**Calculation results for crystals of two elements, density, basal-plane product of resistivity and mean free path, maximum zone-centre phonon frequency without LO shift and minimum optical phonon frequency**

Below are 11 crystals of two elements. For each, the density, basal-plane product of resistivity and mean free path, maximum zone-centre phonon frequency without LO shift and minimum optical phonon frequency were calculated. The calculations used r2SCAN in the unnamed code.

```
crystal  structure  density (g/cm³)  basal-plane product of resistivity and mean free path (×10⁻¹⁶ Ω m²)  max. phonon at Γ, no LO shift (cm⁻¹)  min. optical phonon at Γ (cm⁻¹)
PtRh        P4/nmm             17.0                                                                 4.12                                 232.8                               84
AuPd        P4/mmm             15.6                                                                 8.68                                 184.2                              121
Ta2Ru       I4/mmm             15.6                                                                 7.71                                 204.2                              147
OsO2        rutile             11.6                                                                15.54                                 726.7                              162
Al3W2       I4/mmm              9.7                                                                12.06                                 365.4                              112
NbMo2    CdI2 type              9.7                                                                 7.41                                 236.3                              204
GaAg       WC type              8.7                                                                10.57                                 179.3                               78
In3Ag2       P-3m1              8.1                                                                11.65                                 131.6                               47
Zr2Ag       I4/mmm              7.5                                                                17.51                                 206.5                              116
LaGe2     I4_1/amd              6.5                                                                20.77                                 201.7                               59
AlCu       WC type              5.7                                                                14.45                                 320.1                              182
```

The basal-plane product of resistivity and mean free path tends to fall as the density rises. It is mostly smaller where the density is higher. OsO2 and GaAg break the tendency. With 11.6 g/cm³, the density of OsO2 is higher than the 8.7 g/cm³ of GaAg. Its basal-plane product of resistivity and mean free path, 15.54 ×10⁻¹⁶ Ω m², is larger than the 10.57 ×10⁻¹⁶ Ω m² of GaAg. The tendency fails for AuPd and NbMo2 too. With 15.6 g/cm³ against 9.7 g/cm³, AuPd has the higher density. Its basal-plane product of resistivity and mean free path, 8.68 ×10⁻¹⁶ Ω m², is larger than the 7.41 ×10⁻¹⁶ Ω m² found for NbMo2. The basal-plane product of resistivity and mean free path ranges from 4.12 ×10⁻¹⁶ Ω m² for PtRh to 20.77 ×10⁻¹⁶ Ω m² for LaGe2.